# Point defects in crystals that contain barium compared by maximum shift of a host atom and outward shift of the neighbours

The table lists the maximum shift of a host atom and outward shift of the neighbours of 9 point defects in crystals that contain barium, calculated with PBEsol in VASP.

```
crystal       crystal structure                                              defect  max. shift of a host atom (Å)  mean outward shift of neighbours (Å)
Ba3Zr2HfO9                 Cmmm           O vacancy (site 1 of 4), cell of 29 atoms                           0.06                                 0.022
Ba2SrCdSiGe4                 Cm  Sr-on-Ba antisite (13-fold site), cell of 27 atoms                           0.07                                -0.017
BaMg4Si3                 P4/mmm                        Ba vacancy, cell of 31 atoms                           0.10                                -0.039
Ba2TiO4                  I4/mmm          O vacancy (next to 2 Ti), cell of 34 atoms                           0.14                                 0.142
Ba3Mn2O8                   R-3m          Ba vacancy (6-fold site), cell of 25 atoms                           0.16                                 0.112
BaMnO3                   P6_3mc                 Mn-on-Ba antisite, cell of 30 atoms                           0.19                                 0.001
Ba2ZnMoO6                 Fm-3m                        Mo vacancy, cell of 39 atoms                           0.25                                 0.247
BaSn2PbO6                  Amm2                 Pb-on-Sn antisite, cell of 30 atoms                           0.30                                 0.069
BaPtP                     P2_13                         P vacancy, cell of 23 atoms                           0.36                                 0.359
```

A larger outward shift of the neighbours tends to come with a larger maximum shift of a host atom. The trend does not always hold. The O vacancy in Ba3Zr2HfO9 has a larger outward shift of the neighbours than the Ba vacancy in BaMg4Si3 (0.022 Å against -0.039 Å), yet its maximum shift of a host atom is smaller: 0.06 Å compared with 0.10 Å. The outward shift of the neighbours ranges from -0.039 Å for the Ba vacancy in BaMg4Si3 to 0.359 Å for the P vacancy in BaPtP.